**Maximum atomic spin moments of crystals of three elements**

This table holds calculated maximum atomic spin moments for 15 crystals of three elements. The calculations used SCAN and were run in VASP. Before these calculations, all structures had been relaxed with PBEsol. Mean atomic masses are given from the formula and are not calculation results.

| crystal | structure | mean atomic mass (u) | max. spin moment of an atom (μB) |
|---|---|---|---|
| EuSiSb2 | P3m1 | 106 | 6.79 |
| Mn2TeSe | P3m1 | 79 | 4.49 |
| MnWO4 | P2/c | 50 | 4.43 |
| MnCo2Ni5 | Cmmm | 58 | 3.42 |
| Mn3Co3Sn2 | P4mm | 72 | 3.26 |
| CrCuS2 | R3m | 45 | 2.92 |
| MnFeCo | Cmme | 57 | 2.89 |
| Ta2CoO6 | P4_2/mnm | 57 | 2.68 |
| Mn3Fe3Ge2 | P-6m2 | 60 | 2.37 |
| PrAl2Ag2 | P4/nmm | 82 | 2.10 |
| V2CdSe4 | spinel | 76 | 2.02 |
| ZnNiO2 | Cm | 39 | 1.49 |
| Nb5VPt2 | P-4m2 | 113 | 1.16 |
| Hf3VO8 | C2/m | 60 | 0.99 |
| MnCoP4 | P2/m | 40 | 0.67 |

We find no clear trend of the mean atomic mass with the maximum atomic spin moment in this set. For EuSiSb2 the maximum atomic spin moment is 6.79 μB, the largest value here. For MnCoP4 it is 0.67 μB, the smallest value.